Below are calculated values for 11 point defects in crystals that contain mercury. The table gives the outward shift of the neighbours, maximum shift of a host atom and maximum gap near the Fermi level, computed with PBE in VASP.

```
crystal,crystal structure,defect,mean outward shift of neighbours (Å),max. shift of a host atom (Å),max. gap near the Fermi level (eV)
MgHgF4,Cmmm,"F vacancy (2-fold site), −0.8% biaxial strain in the (100) plane, cell of 23 atoms",0.2,0.87,1.8
ZnGa4HgS8,C2,"S vacancy (site 2 of 4), cell of 27 atoms",-0.1,0.44,1.6
Zn2Hg2SeS3,Pmm2,"S vacancy (site 2 of 2), cell of 31 atoms",-0.1,0.72,1.1
ZnCdHgS3,P3m1,"S vacancy (next to 3 Cd and 1 Hg), +2% biaxial strain in the (0001) plane, cell of 23 atoms",-0.2,1.53,1.1
ZnHgSeS,R3m,"Se vacancy, cell of 27 atoms",-0.2,2.16,0.8
Cd2HgS3,P3m1,"S vacancy (next to 4 Cd), −1% biaxial strain in the (0001) plane, cell of 23 atoms",-0.3,0.70,0.7
CdHg2Te3,C2,"Cd-on-Hg antisite, −1.2% biaxial strain in the (001) plane, cell of 24 atoms",0.0,0.18,0.6
Cd4Hg2TeS5,Cm,"S vacancy (site 3 of 5), cell of 23 atoms",-0.1,1.64,0.6
Cd2HgSeS2,P3m1,"S vacancy (next to 4 Cd), cell of 23 atoms",-0.1,0.72,0.5
Cd4HgS5,R3m,"Hg-on-Cd antisite (site 4 of 4), cell of 30 atoms",0.0,0.03,0.4
HgCdSe2,P3m1,"Se vacancy (next to 3 Cd and 1 Hg), cell of 35 atoms",-0.2,1.97,0.2
```

Of all crystals in the table, the F vacancy in MgHgF4 has the largest maximum gap near the Fermi level and the Se vacancy in HgCdSe2 the smallest. Across these crystals, the outward shift of the neighbours says little about the maximum gap near the Fermi level. The 7 crystals that contain cadmium have a mean maximum gap near the Fermi level of 0.6 eV. The others have a mean of 1.3 eV.